# Computed values of mean nearest-neighbour distance and electron affinity for films with (110) faces

Below are 11 films with (110) faces with their mean nearest-neighbour distance and electron affinity. All values are calculated, with LDA in SIESTA.

```
crystal,crystal structure,film,mean nearest-neighbour distance (Å),electron affinity (eV)
SrSe(110),rock salt,19.7 Å,3.02,2.09
InSb(110),zinc blende,9.1 Å,2.80,3.87
In2SbAs(110),–,"9 Å, As at the surface",2.70,4.33
GaSb(110),zinc blende,12.8 Å,2.63,4.12
InCuTe2(110),I-42d,6.5 Å,2.58,4.72
HgSe(110),zinc blende,4.3 Å,2.57,3.96
Cd2TeS(110),–,"9 Å, S at the surface",2.57,4.58
CdS(110),zinc blende,10.3 Å,2.47,4.32
MgGeAs2(110),I-42d,4.2 Å,2.40,4.40
ScInN2(110),P4/mmm,11.5 Å,2.22,3.87
Ti2C(110),Fd-3m,4.3 Å,2.07,3.71
```

The mean nearest-neighbour distance and the electron affinity do not appear to be related in any clear way here. In this table the largest mean nearest-neighbour distance belongs to SrSe(110), with 3.02 Å, and the smallest mean nearest-neighbour distance to Ti2C(110), with 2.07 Å.